**Calculated Poisson's ratio, elastic constant C11 and Young's modulus for crystals of two elements**

Listed below are Poisson's ratio, elastic constant C11 and Young's modulus of 11 crystals of two elements. All values were calculated with PBEsol using VASP.

```json
[
  {"crystal": "SiC5 (P-3m1)", "Poisson's ratio": 0.14, "C11 (GPa)": 718.5, "Young's modulus (GPa)": 686.56},
  {"crystal": "TiNi3 (Cu3Au type)", "Poisson's ratio": 0.29, "C11 (GPa)": 318.2, "Young's modulus (GPa)": 274.70},
  {"crystal": "CoGe (CsCl type)", "Poisson's ratio": 0.41, "C11 (GPa)": 210.3, "Young's modulus (GPa)": 92.11},
  {"crystal": "CdCu (P4/mmm)", "Poisson's ratio": 0.38, "C11 (GPa)": 124.4, "Young's modulus (GPa)": 77.08},
  {"crystal": "Sn3N4 (I-43d)", "Poisson's ratio": 0.28, "C11 (GPa)": 96.8, "Young's modulus (GPa)": 100.98},
  {"crystal": "SrHg2 (P6/mmm)", "Poisson's ratio": 0.31, "C11 (GPa)": 85.3, "Young's modulus (GPa)": 42.24},
  {"crystal": "CaSi2 (P4_332)", "Poisson's ratio": 0.36, "C11 (GPa)": 79.2, "Young's modulus (GPa)": 58.01},
  {"crystal": "CaF2 (rutile)", "Poisson's ratio": 0.35, "C11 (GPa)": 77.1, "Young's modulus (GPa)": 62.63},
  {"crystal": "Ag2Se (antifluorite)", "Poisson's ratio": 0.49, "C11 (GPa)": 73.5, "Young's modulus (GPa)": 4.13},
  {"crystal": "BaTe3 (P-42_1m)", "Poisson's ratio": 0.25, "C11 (GPa)": 48.3, "Young's modulus (GPa)": 50.04},
  {"crystal": "Na3Bi (Fm-3m)", "Poisson's ratio": 0.29, "C11 (GPa)": 23.7, "Young's modulus (GPa)": 25.94}
]
```

As a rule, though not in every case, the crystals with a higher elastic constant C11 also have a higher Young's modulus. An exception is SrHg2. Its elastic constant C11, 85.3 GPa, is higher than that of CaF2, 77.1 GPa, but its Young's modulus, 42.24 GPa, is lower than the 62.63 GPa of CaF2. The highest elastic constant C11 is that of SiC5, at 718.5 GPa, and the lowest is that of Na3Bi, at 23.7 GPa.